**Films that contain hydrogen: surface energy and density of states near the Fermi level from calculation**

This table reports the surface energy and density of states near the Fermi level of 6 films that contain hydrogen, calculated with r2SCAN using VASP.

```
crystal         crystal structure    film  surface energy (J/m²)  DOS within 0.2 eV of the Fermi level (states/eV per atom)
ThPd2H2(11-20)             P6/mmm   4.6 Å                   1.00                                                      0.442
ZrH(101)                 P4_2/mmc  10.8 Å                   1.63                                                      0.662
ScH2(110)                fluorite   6.7 Å                   1.34                                                      0.260
TiH2(110)                fluorite   7.7 Å                   1.70                                                      0.458
AcH2(111)                fluorite  16.9 Å                   0.63                                                      0.228
NiH(110)                rock salt   6.5 Å                   1.80                                                      0.608
```

Crystals with a higher density of states near the Fermi level tend to have a higher surface energy as well. An exception is ThPd2H2(11-20): its density of states near the Fermi level (0.442 states/eV per atom) is higher than that of ScH2(110) (0.260 states/eV per atom), yet its surface energy, 1.00 J/m², is lower than that of ScH2(110) (1.34 J/m²). At the upper end of the range of density of states near the Fermi level lies ZrH(101) with 0.662 states/eV per atom, and at the lower end AcH2(111) with 0.228 states/eV per atom.